# Computed band gap, estimated Vickers hardness and volume per atom of crystals of space group Pmm2 that contain phosphorus

We calculated band gap, estimated Vickers hardness and volume per atom for 10 crystals of space group Pmm2 that contain phosphorus. The method was PBEsol. The program was VASP. The results are listed below.

| crystal | band gap (eV) | estimated Vickers hardness (GPa) | volume per atom (Å³) |
|---|---|---|---|
| Al3BAsP3 | 0.6 | 7.72 | 18.610 |
| In4SbAsP2 | 0.0 | 4.01 | 28.253 |
| In4As3P | 0.0 | 4.08 | 27.533 |
| B4SbAsP2 | 0.6 | 19.06 | 13.490 |
| Al2In2Sb3P | 0.3 | 4.01 | 29.291 |
| AlGa5As4P2 | 1.0 | 6.88 | 21.820 |
| Al4SbAsP2 | 0.4 | 5.87 | 23.045 |
| GaBAsP | 0.0 | 11.22 | 16.602 |
| In2AsP | 0.0 | 4.34 | 26.777 |
| Ga4SbAsP2 | 0.4 | 6.56 | 22.642 |

Where the volume per atom is larger, the estimated Vickers hardness is usually lower. The mean estimated Vickers hardness is 12.67 GPa for the 3 crystals that contain boron. For the remaining crystals it is 5.11 GPa. The series B4SbAsP2 19.06 GPa, Al4SbAsP2 5.87 GPa, Ga4SbAsP2 6.56 GPa, In4SbAsP2 4.01 GPa replaces one element by the next one down its group. The estimated Vickers hardness does not follow a single direction.

PBEsol tends to give band gaps below the measured values.